Calculations with revPBE in GPAW were carried out for 7 crystals of space group R-3, and the resulting minimum direct gaps are tabulated below. All structures used here had been relaxed beforehand, with PBE. Unlike the other columns, the mean atomic mass is obtained from the formula alone and was not calculated.

```
crystal    minimum direct gap (eV)  mean atomic mass (u)
Ba2TaBiO6                     2.62                    76
TaCd2BiO6                     2.03                    71
La3YO6                        4.02                    60
BaSnF6                        5.73                    46
CdSnF6                        4.01                    43
CaSnF6                        5.56                    34
BePdF6                        1.57                    29
```

For the crystals listed here, the minimum direct gap cannot be predicted from the mean atomic mass in any clear way. Of the crystals listed, BaSnF6 has the largest minimum direct gap (5.73 eV), while BePdF6 has the smallest minimum direct gap (1.57 eV). If the crystals that contain tin are taken separately, 3 in number, their mean minimum direct gap is found to be 5.10 eV, compared with 2.56 eV for the remainder.